**Crystals of two elements and their mean nearest-neighbour distance and density of states near the Fermi level**

This section treats 11 crystals of two elements. The table gives their mean nearest-neighbour distance and density of states near the Fermi level, each computed with PBE in Quantum ESPRESSO 7.5.

```
crystal           mean nearest-neighbour distance (Å)  DOS within 0.2 eV of the Fermi level (states/eV per atom)
WN (P6_3/mmc)                                  2.1786                                                       0.32
AlP (rock salt)                                2.5365                                                       0.34
Ga3Ge (P6_3/mmc)                               2.9781                                                       0.48
CaGa (Cmcm)                                    2.9376                                                       0.48
Ga3Ni5 (Cmmm)                                  2.4738                                                       0.50
Nb3Os (Pm-3n)                                  2.6560                                                       0.67
Cu3Os (P4/mmm)                                 2.5821                                                       0.76
LaBi (CsCl type)                               3.5107                                                       0.94
SrPd5 (P6/mmm)                                 2.7955                                                       0.97
V3Mn (Cmmm)                                    2.4614                                                       0.97
CoCu (Cmmm)                                    2.4384                                                       1.00
```

The data reveal no systematic link between the mean nearest-neighbour distance and the density of states near the Fermi level. AlP and Cu3Os have nearly the same mean nearest-neighbour distance, 2.5365 Å and 2.5821 Å, yet their density of states near the Fermi level differs clearly: 0.34 states/eV per atom against 0.76 states/eV per atom. Among these crystals, LaBi has the largest mean nearest-neighbour distance, 3.5107 Å, and WN the smallest, 2.1786 Å.